A table of calculated volume per atom, transverse speed of sound and longitudinal speed of sound for crystals of two elements

For 8 crystals of two elements, the volume per atom, transverse speed of sound and longitudinal speed of sound were computed at the MACE-MPA-0 level with MACE. The values are given in the table.

```json
[
  {"crystal": "RuO2", "structure": "Pa-3", "volume per atom (Å³)": 10.025, "transverse speed of sound (km/s)": 3.96, "longitudinal speed of sound (km/s)": 7.7},
  {"crystal": "NbSe", "structure": "NiAs type", "volume per atom (Å³)": 17.567, "transverse speed of sound (km/s)": 3.23, "longitudinal speed of sound (km/s)": 5.9},
  {"crystal": "WMo", "structure": "Cmme", "volume per atom (Å³)": 15.857, "transverse speed of sound (km/s)": 3.05, "longitudinal speed of sound (km/s)": 6.0},
  {"crystal": "GdS", "structure": "rock salt", "volume per atom (Å³)": 22.188, "transverse speed of sound (km/s)": 2.55, "longitudinal speed of sound (km/s)": 4.4},
  {"crystal": "ScAg", "structure": "CsCl type", "volume per atom (Å³)": 20.444, "transverse speed of sound (km/s)": 2.33, "longitudinal speed of sound (km/s)": 4.3},
  {"crystal": "CoPd8", "structure": "I4/mmm", "volume per atom (Å³)": 15.048, "transverse speed of sound (km/s)": 2.24, "longitudinal speed of sound (km/s)": 4.5},
  {"crystal": "LaIn3", "structure": "Cu3Au type", "volume per atom (Å³)": 27.528, "transverse speed of sound (km/s)": 2.05, "longitudinal speed of sound (km/s)": 3.5},
  {"crystal": "TiNb", "structure": "Cmmm", "volume per atom (Å³)": 17.577, "transverse speed of sound (km/s)": 1.50, "longitudinal speed of sound (km/s)": 4.5}
]
```

The data showed a general tendency for the volume per atom to be smaller where the longitudinal speed of sound was higher. One deviation concerned NbSe and CoPd8. Although NbSe had the higher longitudinal speed of sound, with 5.9 km/s against 4.5 km/s, its volume per atom (17.567 Å³) was larger than that of CoPd8 (15.048 Å³). The largest volume per atom in the table was found for LaIn3, at 27.528 Å³, and the smallest for RuO2, at 10.025 Å³.